r2SCAN calculations in VASP 6.6.1 gave the minimum direct gaps listed here for 9 crystals of space group I-42d. Structures: relaxed with PBE before these calculations. The mean atomic mass follows directly from the formula.

| crystal | mean atomic mass (u) | minimum direct gap (eV) |
|---|---|---|
| GaInN2 | 53 | 0.6 |
| ZnCl2 | 45 | 4.7 |
| ScInN2 | 47 | 2.6 |
| CuInS2 | 61 | 0.3 |
| AgInTe2 | 119 | 0.4 |
| SiO2 | 20 | 6.3 |
| HgCl2 | 90 | 2.5 |
| SiS2 | 31 | 3.7 |
| MgCl2 | 32 | 6.2 |

The minimum direct gap mostly falls as the mean atomic mass rises: a higher mean atomic mass tends to come with a smaller minimum direct gap. ZnCl2 goes against this: its mean atomic mass is higher than that of SiS2 (45 u against 31 u), yet its minimum direct gap is larger (4.7 eV against 3.7 eV).

Mean minimum direct gap: 1.0 eV for the 4 crystals that contain indium, 4.7 eV for the rest. SiO2 has the largest minimum direct gap in the table, 6.3 eV, and CuInS2 the smallest, 0.3 eV.